Defect formation energy, density of states near the Fermi level, maximum shift of a host atom and outward shift of the neighbours in a set of point defects in crystals that contain tellurium

Listed here are 7 point defects in crystals that contain tellurium together with their defect formation energy, density of states near the Fermi level, maximum shift of a host atom and outward shift of the neighbours. The values come from rev-vdW-DF2 calculations run in CP2K 2026.2.

| crystal | crystal structure | defect | defect formation energy (eV) | DOS within 0.4 eV of the Fermi level (states/eV per atom) | max. shift of a host atom (Å) | mean outward shift of neighbours (Å) |
|---|---|---|---|---|---|---|
| Pt2TeSeS2 | P3m1 | S-on-Pt antisite (next to 3 S and 3 Se), cell of 24 atoms | 1.782 | 0.3 | 0.169 | 0.12 |
| PtGeSb2Te5 | P3m1 | Sb vacancy (site 2 of 2), cell of 35 atoms | -0.518 | 0.5 | 0.207 | -0.12 |
| ZrPtTeSe3 | P3m1 | Se vacancy (site 2 of 3), cell of 23 atoms | 1.871 | 0.3 | 0.164 | 0.11 |
| NbMoTe4 | P-6m2 | Nb vacancy, cell of 23 atoms | 2.268 | 0.4 | 0.077 | 0.00 |
| NbMoTeSe3 | P3m1 | Mo vacancy, cell of 23 atoms | 4.652 | 0.9 | 0.068 | 0.02 |
| Sn2TeSe2S | Pm | Sn vacancy (next to 1 S, 3 Se and 2 Te), cell of 23 atoms | 1.891 | 0.3 | 1.149 | -0.16 |
| TaWTe4 | P-6m2 | W vacancy, cell of 23 atoms | 2.277 | 0.7 | 0.120 | -0.03 |

At 1.149 Å, the maximum shift of a host atom of the Sn vacancy in Sn2TeSe2S is the largest in the set. At the other end is the Mo vacancy in NbMoTeSe3, with 0.068 Å. Crystals with a larger maximum shift of a host atom tend to have a lower defect formation energy. The trend does not hold for the Sn vacancy in Sn2TeSe2S and the S-on-Pt antisite in Pt2TeSeS2. Although the Sn vacancy in Sn2TeSe2S has a larger maximum shift of a host atom (1.149 Å versus 0.169 Å), its defect formation energy is higher, at 1.891 eV compared with 1.782 eV.